Substitution energy and density of states near the Fermi level across a set of cobalt-doped crystals

We calculated the substitution energy and density of states near the Fermi level of 15 cobalt-doped crystals with PBEsol, running the calculations in VASP 6.6.1. The table gathers the results.

<table>
<tr><th>crystal</th><th>crystal structure</th><th>defect</th><th>substitution energy (eV)</th><th>DOS within 0.4 eV of the Fermi level (states/eV per atom)</th></tr>
<tr><td>Al3CuPt</td><td>P3m1</td><td>Co-doped, cell of 30 atoms</td><td>−1.1</td><td>0.21</td></tr>
<tr><td>Ni4Pt4Si5Ge3</td><td>Pm</td><td>Co-doped, cell of 32 atoms</td><td>−0.2</td><td>0.28</td></tr>
<tr><td>MgAl2Cu</td><td>Cmcm</td><td>Co-doped, cell of 32 atoms</td><td>−0.4</td><td>0.32</td></tr>
<tr><td>Cu</td><td>hcp</td><td>Co-doped, cell of 36 atoms</td><td>0.6</td><td>0.37</td></tr>
<tr><td>Ag</td><td>hcp</td><td>Co-doped, cell of 36 atoms</td><td>1.5</td><td>0.39</td></tr>
<tr><td>HfN</td><td>rock salt</td><td>Co-doped, cell of 32 atoms</td><td>4.8</td><td>0.44</td></tr>
<tr><td>TaAlNiAg</td><td>F-43m</td><td>Co-doped, cell of 32 atoms</td><td>0.0</td><td>0.52</td></tr>
<tr><td>HfTiIr2Si4</td><td>Pm</td><td>Co-doped, cell of 32 atoms</td><td>0.6</td><td>0.53</td></tr>
<tr><td>LaGa2PtIr</td><td>Cmme</td><td>Co-doped, cell of 30 atoms</td><td>1.6</td><td>0.55</td></tr>
<tr><td>YIr2</td><td>cubic Laves</td><td>Co-doped, cell of 24 atoms</td><td>0.6</td><td>0.77</td></tr>
<tr><td>FeGe</td><td>P2_13</td><td>Co-doped, cell of 32 atoms</td><td>−0.2</td><td>0.82</td></tr>
<tr><td>Ru</td><td>fcc</td><td>Co-doped, cell of 27 atoms</td><td>0.3</td><td>1.03</td></tr>
<tr><td>ZrTiCu2</td><td>Cm</td><td>Co-doped, cell of 24 atoms</td><td>−0.5</td><td>1.05</td></tr>
<tr><td>Fe2Ni</td><td>CdI2 type</td><td>Co-doped, cell of 27 atoms</td><td>−0.1</td><td>1.26</td></tr>
<tr><td>NiCu</td><td>P4/mmm</td><td>Co-doped, cell of 32 atoms</td><td>0.4</td><td>1.39</td></tr>
</table>

For density of states near the Fermi level, the table runs from 0.21 states/eV per atom for Co-doped Al3CuPt up to 1.39 states/eV per atom for Co-doped NiCu. Plotting substitution energy against density of states near the Fermi level for these crystals would give no clear trend. If we take only the crystals that contain platinum, there are 3 of them, and their mean density of states near the Fermi level is 0.35 states/eV per atom. The remaining ones come to 0.74 states/eV per atom. The defect energies are for neutral defects, with atoms exchanged with the pure elements.